### Band gaps of crystals of two elements

The table lists band gaps for 9 crystals of two elements, calculated with PBE+D3(BJ) in Quantum ESPRESSO 7.5. Structures were relaxed beforehand with PBEsol. Unlike the other columns, the mean atomic mass is fixed by the formula alone. PBE+D3(BJ) tends to give band gaps below the measured values.

| crystal | band gap (eV) | mean atomic mass (u) |
|---|---|---|
| SiO2 (P1) | 5.7 | 20 |
| Al2O3 (R-3c) | 6.1 | 20 |
| MgF2 (rutile) | 7.1 | 21 |
| SnO2 (Pccn) | 0.6 | 50 |
| AlAs (rock salt) | 0.0 | 51 |
| ZnCu (CsCl type) | 0.0 | 64 |
| ZnCu (R-3m) | 0.0 | 64 |
| ZnTe (P6_422) | 0.5 | 96 |
| AuSn (NiAs type) | 0.0 | 158 |

A higher mean atomic mass generally goes with a smaller band gap here, though not in every case. An exception: ZnTe has a higher mean atomic mass than AlAs (96 u against 51 u), yet its band gap is larger (0.5 eV against 0.0 eV).